Computed Poisson's ratio and mean nearest-neighbour distance, crystals of two elements

For 20 crystals of two elements, the table shows Poisson's ratio and mean nearest-neighbour distance. These are results of PBEsol calculations run in VASP 6.6.1.

```
crystal     structure  Poisson's ratio  mean nearest-neighbour distance (Å)
KBa         CsCl type             0.34                                4.389
LiLa           P4/mmm             0.30                                3.328
AlI         NiAs type             0.23                                3.212
NaHg3      Cu3Au type             0.37                                3.204
Na2Zn          I4/mcm             0.26                                2.936
SrAl2          P6/mmm             0.19                                2.911
CdTe           P6_222             0.34                                2.837
Na2S     antifluorite             0.24                                2.817
AlAg         I4_1/amd             0.44                                2.813
Nb3Al           Fm-3m             0.48                                2.810
AgI       zinc blende             0.41                                2.792
Ru3W       Cu3Au type             0.27                                2.700
SrSi2            R-3m             0.21                                2.698
Ni3Sb      Cu3Au type             0.34                                2.603
Ga2Pd    antifluorite             0.42                                2.555
CdAs2          I4_122             0.31                                2.533
WS2             Fd-3m             0.23                                2.413
Si5Ge3           Amm2             0.22                                2.373
NbN         rock salt             0.31                                2.189
SiS2               Cc             0.23                                2.136
```

- Of the crystals listed, Nb3Al has the highest Poisson's ratio (0.48). The lowest belongs to SrAl2 (0.19).
- In this set, the Poisson's ratio does not follow the mean nearest-neighbour distance in any clear way.
- The 3 crystals that contain silicon have a mean Poisson's ratio of 0.22. The others average 0.32.